The table below lists the Drude plasma energy and product of resistivity and mean free path of 10 crystals of two elements, calculated with PBEsol in SIESTA 5.4.2. All calculations used structures previously relaxed at the PBE level. The mean atomic mass listed was obtained from the formula of each crystal.

```
crystal  structure  mean atomic mass (u)  Drude plasma energy (eV)  resistivity × mean free path (×10⁻¹⁶ Ω m²)
YP       rock salt                 59.94                       2.4                                       57.73
YSb      rock salt                105.33                       2.6                                       54.76
Ca2N          R-3m                 31.39                       2.7                                       32.48
LaTe     rock salt                133.25                       5.1                                       13.63
LaC2        I4/mmm                 54.31                       5.7                                       12.41
InTe     rock salt                121.21                       6.6                                       12.12
AgPt        P4/mmm                151.48                       6.6                                        8.71
NiRh        P4/mmm                 80.80                       6.9                                        4.29
LiZn          Cmmm                 36.16                       7.3                                        9.39
PdRh        P4/mmm                104.66                       7.4                                        4.34
```

PdRh came out with the highest Drude plasma energy, 7.4 eV. At the other end, YP gave 2.4 eV. In most cases, the crystals with the larger product of resistivity and mean free path showed the lower Drude plasma energy. Against the tendency, LiZn shows a larger product of resistivity and mean free path than AgPt (9.39 ×10⁻¹⁶ Ω m² vs. 8.71 ×10⁻¹⁶ Ω m²), while its Drude plasma energy is higher (7.3 eV vs. 6.6 eV).